Table of crystals that contain caesium with their band gaps

The table lists the band gaps of 11 crystals that contain caesium, calculated with SCAN in VASP. The formula alone fixes the mean atomic mass, so this column does not depend on the calculations.

```json
[
  {"crystal": "CsBr", "structure": "CsCl type", "mean atomic mass (u)": 106.4, "band gap (eV)": 5.21},
  {"crystal": "Cs3RbBr4", "structure": "Im-3m", "mean atomic mass (u)": 100.5, "band gap (eV)": 4.92},
  {"crystal": "Cs3ScCl6", "structure": "Fm-3m", "mean atomic mass (u)": 65.6, "band gap (eV)": 4.70},
  {"crystal": "CsI", "structure": "CsCl type", "mean atomic mass (u)": 129.9, "band gap (eV)": 4.47},
  {"crystal": "Cs2SnCl6", "structure": "Fm-3m", "mean atomic mass (u)": 66.4, "band gap (eV)": 3.10},
  {"crystal": "CsSnI3", "structure": "cubic perovskite", "mean atomic mass (u)": 126.5, "band gap (eV)": 0.43},
  {"crystal": "CsHgBr3", "structure": "cubic perovskite", "mean atomic mass (u)": 114.6, "band gap (eV)": 0.00},
  {"crystal": "CsLaTa2O6", "structure": "Fm-3m", "mean atomic mass (u)": 73.0, "band gap (eV)": 0.00},
  {"crystal": "CsTiBr3", "structure": "P6_3/mmc", "mean atomic mass (u)": 84.1, "band gap (eV)": 0.00},
  {"crystal": "Cs3Sr", "structure": "Cu3Au type", "mean atomic mass (u)": 121.6, "band gap (eV)": 0.00},
  {"crystal": "CsK3", "structure": "Fm-3m", "mean atomic mass (u)": 62.6, "band gap (eV)": 0.00}
]
```

The band gap does not follow the mean atomic mass in any clear way here.